### The distance to the site's neighbours, substitution energy and change in volume per atom of point defects in crystals that contain antimony

Listed here are 10 point defects in crystals that contain antimony with their distance to the site's neighbours, substitution energy and change in volume per atom, all calculated with PBE+D3(BJ) using the unnamed plane-wave code.

\begin{tabular}{lrrrrr}
\hline
crystal & crystal structure & defect & mean distance to neighbours (Å) & substitution energy (eV) & change in volume (\%) \\
\hline
Bi2Sb4Te9 & Cm & Br-doped, cell of 30 atoms & 3.23 & -0.40 & 0.06 \\
NbSbS4 & P-6m2 & I-doped, cell of 24 atoms & 3.21 & -0.59 & 5.76 \\
Bi3SbTe3Se3 & Cm & Sn-doped, cell of 30 atoms & 3.02 & 0.12 & -0.76 \\
BiSb3Te6 & P1 & As-doped, cell of 30 atoms & 2.99 & 0.72 & -2.55 \\
BiSbTe2Se & P1 & Sn-doped, cell of 30 atoms & 2.99 & 0.09 & -1.19 \\
InSb3Te6 & R3m & Cl-doped, cell of 40 atoms & 2.94 & -0.52 & 0.13 \\
Bi3Sb3Te5Se4 & P1 & As-doped, cell of 30 atoms & 2.83 & 1.00 & -1.74 \\
SbAs7 & Pm & Si-doped, cell of 32 atoms & 2.49 & 0.21 & -0.64 \\
BiSb3Te5Se & R3m & N-doped, cell of 40 atoms & 2.17 & 2.49 & -1.94 \\
SbI3Cl8 & P-1 & O-doped, cell of 36 atoms & 1.85 & 0.97 & -1.47 \\
\hline
\end{tabular}

The substitution energies and changes in volume per atom broadly run in opposite directions: crystals with a higher substitution energy mostly show a smaller change in volume per atom. One departure from the tendency involves As-doped Bi3Sb3Te5Se4 and As-doped BiSb3Te6. Although As-doped Bi3Sb3Te5Se4 has the higher substitution energy of the two, at 1.00 eV against 0.72 eV, its change in volume per atom of -1.74 % is larger than the -2.55 % of As-doped BiSb3Te6. Another exception is found for Si-doped SbAs7 and Sn-doped BiSbTe2Se. Of the two, Si-doped SbAs7 has the higher substitution energy, at 0.21 eV against 0.09 eV, but its change in volume per atom (-0.64 %) is larger than that of Sn-doped BiSbTe2Se (-1.19 %). Of the crystals listed, N-doped BiSb3Te5Se has the highest substitution energy (2.49 eV) and I-doped NbSbS4 the lowest substitution energy (-0.59 eV). Of the crystals listed, 4 contain selenium. Their mean substitution energy is 0.93 eV, compared with 0.06 eV for the others.